For this exercise we took 10 crystals with the half-Heusler structure that contain bismuth and calculated their Debye temperature and mean nearest-neighbour distance with PBEsol, using VASP 6.6.1. The results are in the table.

```
crystal  elastic Debye temperature (K)  mean nearest-neighbour distance (Å)
MgAgBi                          176.49                                2.872
LiCdBi                          178.98                                2.945
DyPtBi                          198.66                                2.886
InNiBi                          206.01                                2.747
MgPdBi                          215.76                                2.784
VFeBi                           222.18                                2.536
YRuBi                           230.25                                2.847
GdNiBi                          260.68                                2.783
NbRuBi                          268.97                                2.699
ScNiBi                          319.21                                2.670
```

- Of all the crystals, ScNiBi had the highest Debye temperature (319.21 K), while MgAgBi had the lowest (176.49 K).
- Next we compared the mean nearest-neighbour distance with the Debye temperature. Crystals with a larger mean nearest-neighbour distance mostly had a lower Debye temperature, though not in every case.
- Not all crystals followed this. Compared with InNiBi, YRuBi had a larger mean nearest-neighbour distance, 2.847 Å against 2.747 Å, and still a higher Debye temperature, 230.25 K against 206.01 K.
- We split the table into two groups. The 3 crystals that contain nickel had a mean Debye temperature of 261.97 K, and the rest had a mean of 213.04 K.